**A table of point defects in crystals that contain nitrogen with density of states near the Fermi level, change in volume per atom and substitution energy**

Here are 11 point defects in crystals that contain nitrogen. We calculated their density of states near the Fermi level, change in volume per atom and substitution energy with PBEsol, using VASP.

```
crystal   crystal structure                      defect  DOS within 0.4 eV of the Fermi level (states/eV per atom)  change in volume (%)  substitution energy (eV)
Ti3InN4               Pm-3m   O-doped, cell of 32 atoms                                                      0.390                 0.690                      -2.1
TaNbN                P4/nmm   O-doped, cell of 24 atoms                                                      0.568                 0.265                      -1.1
Nb4Al2CN              P-3m1  Ti-doped, cell of 32 atoms                                                      0.393                -0.488                      -0.5
Hf2CN                  R-3m   B-doped, cell of 28 atoms                                                      0.222                 0.821                       1.1
HfMoN2                P-6m2   B-doped, cell of 36 atoms                                                      0.254                 0.741                       1.5
Ti2NbN3              I4/mmm  Mo-doped, cell of 30 atoms                                                      0.426                -0.491                       1.7
ZrN               rock salt   S-doped, cell of 32 atoms                                                      0.320                 2.986                       2.4
TiTaCN                  R3m   S-doped, cell of 28 atoms                                                      0.344                 3.636                       2.4
HfTiCN                 P4mm   P-doped, cell of 32 atoms                                                      0.264                 2.958                       2.9
WMoN2                  Pmm2  Sn-doped, cell of 32 atoms                                                      0.520                 2.478                       3.3
HfTi2CN2             I4/mmm  Se-doped, cell of 30 atoms                                                      0.375                 5.625                       3.4
```

Now compare the change in volume per atom with the substitution energy. A larger change in volume per atom mostly comes with a higher substitution energy. The trend isn't perfect. Compare O-doped Ti3InN4 with Mo-doped Ti2NbN3. Change in volume per atom: 0.690 % and -0.491 %. Substitution energy: -2.1 eV and 1.7 eV. So O-doped Ti3InN4 has the larger change in volume per atom, but its substitution energy is lower. Same thing with S-doped TiTaCN and Sn-doped WMoN2. Look at change in volume per atom first. S-doped TiTaCN is at 3.636 % and Sn-doped WMoN2 is at 2.478 %, so S-doped TiTaCN has the larger change in volume per atom. Now substitution energy. S-doped TiTaCN is at 2.4 eV and Sn-doped WMoN2 is at 3.3 eV. So the substitution energy of S-doped TiTaCN is lower. Which crystal has the highest substitution energy? That's Se-doped HfTi2CN2, at 3.4 eV. The lowest belongs to O-doped Ti3InN4, at -2.1 eV. Split the table. The 3 crystals that contain niobium have a mean substitution energy of 0.0 eV. The others have 1.9 eV.

These are neutral defects. Any atom added or removed comes from or goes to the pure element.